# Calculated density of states near the Fermi level, defect formation energy and maximum shift of a host atom of point defects in crystals that contain platinum

For 11 point defects in crystals that contain platinum, the density of states near the Fermi level, defect formation energy and maximum shift of a host atom were calculated with r2SCAN using VASP 6.6.1, and the results are collected below.

| crystal | crystal structure | defect | DOS within 0.4 eV of the Fermi level (states/eV per atom) | defect formation energy (eV) | max. shift of a host atom (Å) |
|---|---|---|---|---|---|
| Al3Pt2 | P-3m1 | Pt-on-Al antisite (11-fold site), cell of 45 atoms | 0.23 | 0.01 | 0.240 |
| AuPt | R-3m | Au vacancy, cell of 31 atoms | 0.68 | 0.60 | 0.087 |
| PdPtGe | P-62m | Pd vacancy, cell of 26 atoms | 0.24 | 0.86 | 0.127 |
| AlPt3 | I4/mcm | Pt-on-Al antisite, cell of 32 atoms | 0.70 | 0.97 | 0.192 |
| Al4Ni3Pt | P4/mmm | Al-on-Pt antisite, cell of 32 atoms | 0.37 | 1.74 | 0.058 |
| PtRu | P4/mmm | O interstitial, cell of 33 atoms | 1.30 | 1.86 | 0.218 |
| TiPt3Si4 | Pm | Pt vacancy (site 1 of 3), cell of 31 atoms | 0.42 | 2.02 | 0.252 |
| PtBiTe | P2_13 | Bi-on-Pt antisite, cell of 24 atoms | 0.38 | 2.23 | 0.256 |
| Al4CuPt | I422 | Al-on-Pt antisite, cell of 24 atoms | 0.34 | 2.56 | 0.110 |
| PtSb2 | Pa-3 | Pt-on-Sb antisite, cell of 24 atoms | 0.22 | 3.30 | 0.246 |
| SrPtAs | P6_3/mmc | Sr vacancy, cell of 23 atoms | 0.61 | 4.51 | 0.044 |

Of all entries, the Sr vacancy in SrPtAs has the highest defect formation energy, at 4.51 eV, and the Pt-on-Al antisite in Al3Pt2 the lowest defect formation energy, at 0.01 eV. Knowing the density of states near the Fermi level of a crystal here says little about its defect formation energy. Each defect is neutral, and its energy assumes that atoms are exchanged with the pure elements.